Maximum shift of a host atom, outward shift of the neighbours and density of states near the Fermi level across point defects in crystals that contain indium

We calculated the maximum shift of a host atom, outward shift of the neighbours and density of states near the Fermi level of 11 point defects in crystals that contain indium. The method was PBEsol, and the runs were done in GPAW.

```
crystal,crystal structure,defect,max. shift of a host atom (Å),mean outward shift of neighbours (Å),DOS within 0.4 eV of the Fermi level (states/eV per atom)
GaInAu,half-Heusler,"Ga-on-Au antisite, cell of 24 atoms",0.060,0.032,0.33
In2GeTe4,–,"Ge-on-In antisite, sheet, cell of 28 atoms",0.147,-0.045,0.33
MgIn2,I4/mmm,"In vacancy, cell of 26 atoms",0.106,-0.037,0.43
InTe,rock salt,"In vacancy, cell of 31 atoms",0.032,0.013,0.41
Y3InP4,Pm-3m,"P vacancy (next to 6 Y), cell of 31 atoms",0.071,0.071,0.27
KGa2In2,I4/mmm,"K-on-In antisite, cell of 25 atoms",0.295,0.240,0.32
GaInPt,half-Heusler,"Pt-on-In antisite, cell of 24 atoms",0.054,-0.039,0.35
Sc3In,Cu3Au type,"Sc vacancy, cell of 31 atoms",0.117,-0.052,1.37
Li3GaIn,R3m,"In-on-Ga antisite, cell of 35 atoms",0.092,0.039,0.19
Li2InIr,F-43m,"In vacancy, cell of 31 atoms",0.802,-0.350,0.33
Na2Li4InSb,R-3m,"Sb-on-Li antisite (next to 3 In, 6 Li, 4 Na and 1 Sb), cell of 32 atoms",0.448,0.044,0.25
```

In the table, the K-on-In antisite in KGa2In2 has the largest outward shift of the neighbours. That value is 0.240 Å. At the other end sits the In vacancy in Li2InIr, with −0.350 Å. The outward shift of the neighbours and the density of states near the Fermi level tend to go opposite ways. A larger outward shift of the neighbours usually comes with a lower density of states near the Fermi level. There can be exceptions.

Not every pair follows this. For the In vacancy in MgIn2, the outward shift of the neighbours is −0.037 Å, above the −0.350 Å of the In vacancy in Li2InIr. But the density of states near the Fermi level of the In vacancy in MgIn2 is 0.43 states/eV per atom, which is higher than the 0.33 states/eV per atom of the In vacancy in Li2InIr. The In vacancy in InTe and the Ge-on-In antisite in In2GeTe4 are another case. Compare the outward shift of the neighbours first: 0.013 Å for the In vacancy in InTe and −0.045 Å for the Ge-on-In antisite in In2GeTe4. So the In vacancy in InTe has the larger outward shift of the neighbours. Now the density of states near the Fermi level: 0.41 states/eV per atom for the In vacancy in InTe and 0.33 states/eV per atom for the Ge-on-In antisite in In2GeTe4. So the density of states near the Fermi level of the In vacancy in InTe is higher, which goes against the tendency.